The table below lists the minimum direct gaps of 8 crystals that contain zirconium, as calculated with SCAN in GPAW 26.7.0. All structures used here were previously relaxed with PBE+D3(BJ). The mean atomic mass in the table is not a result of the calculations but follows directly from the chemical formula.

| crystal | structure | mean atomic mass (u) | minimum direct gap (eV) |
|---|---|---|---|
| ZrSnO4 | P-3m1 | 45.66 | 2.75 |
| CeZrS2O2 | R3m | 54.58 | 1.34 |
| ZrHfS4 | P2/m | 66.33 | 1.20 |
| ZrSeS | P3m1 | 67.42 | 1.53 |
| Zr2Se3S | P-3m1 | 75.24 | 1.17 |
| ZrSe2 | P4_2/nmc | 83.06 | 0.90 |
| ZrSe2 | Pca2_1 | 83.06 | 1.12 |
| ZrSe2 | P2_1/c | 83.06 | 0.94 |

A tendency can be seen for the minimum direct gap to be smaller in those crystals whose mean atomic mass is higher. ZrSeS and CeZrS2O2 illustrate that the relation is not strict: ZrSeS has the higher mean atomic mass of the two (67.42 u against 54.58 u), yet the larger minimum direct gap (1.53 eV against 1.34 eV). The largest minimum direct gap in the table belongs to ZrSnO4 (2.75 eV), the smallest to ZrSe2 (P4_2/nmc) (0.90 eV). Of the crystals listed, 5 contain selenium. Their minimum direct gap averages 1.13 eV, while the remaining crystals average 1.76 eV.